For 8 crystals of space group Cmc2_1, the minimum direct gaps were calculated with LDA, using GPAW. The results are given in the following table. Before these calculations, the structures were relaxed with rev-vdW-DF2. Unlike the other columns, the mean atomic mass was derived from the formula of each crystal rather than calculated.

```
crystal	mean atomic mass (u)	minimum direct gap (eV)
HI	63.95	3.91
HF	10.00	7.46
CdSnO2	65.78	1.25
ZnGeO2	42.50	2.00
HCl	18.23	5.49
HBr	40.46	4.41
GeSnSe2	87.32	0.29
ZnSnO2	54.02	1.30
```

Among these crystals, GeSnSe2 had the smallest minimum direct gap (0.29 eV) and HF the largest (7.46 eV). In most cases, a higher mean atomic mass was accompanied by a smaller minimum direct gap. A comparison of HI and ZnGeO2 gave a contrary result: HI had a higher mean atomic mass (63.95 u, against 42.50 u for ZnGeO2), but its minimum direct gap was larger (3.91 eV, against 2.00 eV).